### Films that contain cobalt: work function and mean nearest-neighbour distance

Below are work function and mean nearest-neighbour distance for 10 films that contain cobalt. The values come from PBEsol calculations run in VASP 6.6.1.

| crystal | crystal structure | film | work function (eV) | mean nearest-neighbour distance (Å) |
|---|---|---|---|---|
| CoAs2(010) | P2_1/c | 8.7 Å | 4.948 | 2.266 |
| CoSi2(110) | – | 11 Å, Si at the surface | 4.935 | 2.288 |
| CoNiSiGe(110) | Pmm2 | 8.9 Å | 4.848 | 2.315 |
| CoCu(11-20) | WC type | 6.1 Å | 4.618 | 2.358 |
| Fe2Co(100) | Fmmm | 4.2 Å | 3.970 | 2.364 |
| MnFeCo(100) | Fmm2 | 4.1 Å | 4.063 | 2.365 |
| Co3NiPd2(100) | – | 8 Å, Ni at the surface | 4.480 | 2.385 |
| AlCoNiSi(110) | – | 8 Å, Si at the surface | 5.058 | 2.391 |
| MnCo(001) | – | 8 Å, Mn at the surface | 4.816 | 2.405 |
| Fe2CoNi(100) | Pmma | 5.3 Å | 4.790 | 2.444 |

Here the mean nearest-neighbour distance varies without a clear connection to the work function. Fe2CoNi(100) has the largest mean nearest-neighbour distance in the table, 2.444 Å. CoAs2(010) has the smallest, 2.266 Å.